The band gap and effective hole mass shown here for 7 crystals that contain yttrium were not measured but calculated, with LDA as implemented in GPAW. The calculations used structures that had previously been relaxed with PBE+D3(BJ). The column for the mean atomic mass was determined by the formula of each compound, not by the calculations. With LDA, computed band gaps typically fall below the measured values.

```
crystal      structure  band gap (eV)  mean atomic mass (u)  hole mass (mₑ)
LiYNCl             R3m          3.370                    36            1.74
YBiI6               R3          2.670                   132            1.41
LuYCl6              C2          4.399                    60            1.38
Y2SeS2           P-3m1          1.342                    64            1.32
YAlO3             P3m1          2.788                    33            1.30
YPbPI2           P-6m2          0.646                   116            0.74
Y2Bi2Te3Se3         Cm          0.875                   122            0.36
```

In most cases, a larger band gap was accompanied by a larger effective hole mass. A comparison of LuYCl6 and LiYNCl gave a contrary result: LuYCl6 had a larger band gap (4.399 eV, against 3.370 eV for LiYNCl), but its effective hole mass was smaller (1.38 mₑ, against 1.74 mₑ). The effective hole mass was largest for LiYNCl, at 1.74 mₑ, and smallest for Y2Bi2Te3Se3, at 0.36 mₑ.